Crystals that contain hafnium: calculated density and mean nearest-neighbour distance

Table 1 gives calculated values of density and mean nearest-neighbour distance for 10 crystals that contain hafnium. The calculations used PBEsol and were run in VASP 6.6.1. Mean atomic masses are fixed by the composition. They do not depend on the calculations.

| crystal | mean atomic mass (u) | density (g/cm³) | mean nearest-neighbour distance (Å) |
|---|---|---|---|
| HfNbSi2C4 (P3m1) | 46.95 | 6.205 | 1.9507 |
| HfTi3Si4 (P2_1/m) | 54.30 | 5.974 | 2.4916 |
| ZrHfO4 (C2) | 55.62 | 3.060 | 1.9420 |
| SrHfO3 (Amm2) | 62.82 | 7.584 | 2.1775 |
| HfTiO2 (P321) | 64.59 | 9.591 | 2.0771 |
| BaSrHf2O6 (Amm2) | 67.79 | 8.105 | 2.1850 |
| HfTiSiGe (Pmma) | 81.77 | 8.368 | 2.6201 |
| HfV2WN2 (P4mm) | 82.04 | 11.852 | 2.0890 |
| HfNiPb (half-Heusler) | 148.13 | 12.885 | 2.6495 |
| Hf6FeSb2 (P-62m) | 152.26 | 12.699 | 2.7657 |

The data show a tendency for the mean atomic mass and the mean nearest-neighbour distance to move together. A crystal with a higher mean atomic mass mostly has a larger mean nearest-neighbour distance. A counterexample is found in HfTiO2 and HfTi3Si4. With 64.59 u against 54.30 u, HfTiO2 has the higher mean atomic mass. With 2.0771 Å against 2.4916 Å, its mean nearest-neighbour distance is still smaller than that of HfTi3Si4. Another exception involves HfV2WN2 and BaSrHf2O6. Here HfV2WN2 has a higher mean atomic mass, 82.04 u versus 67.79 u. Its mean nearest-neighbour distance of 2.0890 Å is still smaller than the 2.1850 Å of BaSrHf2O6. With 81.77 u and 82.04 u, the mean atomic masses of HfTiSiGe and HfV2WN2 are close. Their mean nearest-neighbour distances of 2.6201 Å and 2.0890 Å are not. Of the crystals listed, Hf6FeSb2 has the largest mean nearest-neighbour distance, at 2.7657 Å. The smallest mean nearest-neighbour distance belongs to ZrHfO4, at 1.9420 Å.